## Table of maximum atomic orbital moment and maximum atomic spin moment for point defects in crystals that contain silicon

I used VASP with PBEsol+SOC to calculate the maximum atomic orbital moment and maximum atomic spin moment of 6 point defects in crystals that contain silicon. The table collects the results. The crystal structures come from an earlier relaxation with HSE06.

```
crystal    crystal structure                        defect  max. orbital moment of an atom (μB)  max. spin moment of an atom (μB)
SiN2                    Pa-3    Co-doped, cell of 48 atoms                                0.003                               0.6
Si3N4                   P31c    Mg-doped, cell of 28 atoms                                0.000                               0.4
CdSiP2                 I-42d    Ti-doped, cell of 40 atoms                                0.022                               1.2
SiO2                  P3_221    Ir-doped, cell of 27 atoms                                0.443                               0.6
ZnSiO3                   R3m                       4.76% N                                0.000                               0.5
SiGe4SnN8                I-4  Ge vacancy, cell of 27 atoms                                0.002                               0.5
```

The maximum atomic spin moment ranges from 0.4 μB for Mg-doped Si3N4 to 1.2 μB for Ti-doped CdSiP2. Crystals with a larger maximum atomic orbital moment mostly have a larger maximum atomic spin moment as well. I note Ir-doped SiO2 and Ti-doped CdSiP2 as one departure from the rule. The maximum atomic orbital moment of Ir-doped SiO2 (0.443 μB) is larger than that of Ti-doped CdSiP2 (0.022 μB), and still its maximum atomic spin moment, 0.6 μB, is smaller than 1.2 μB. I split the table into the 3 crystals that contain nitrogen and the others. The mean maximum atomic spin moment is 0.5 μB for the first group and 0.8 μB for the second.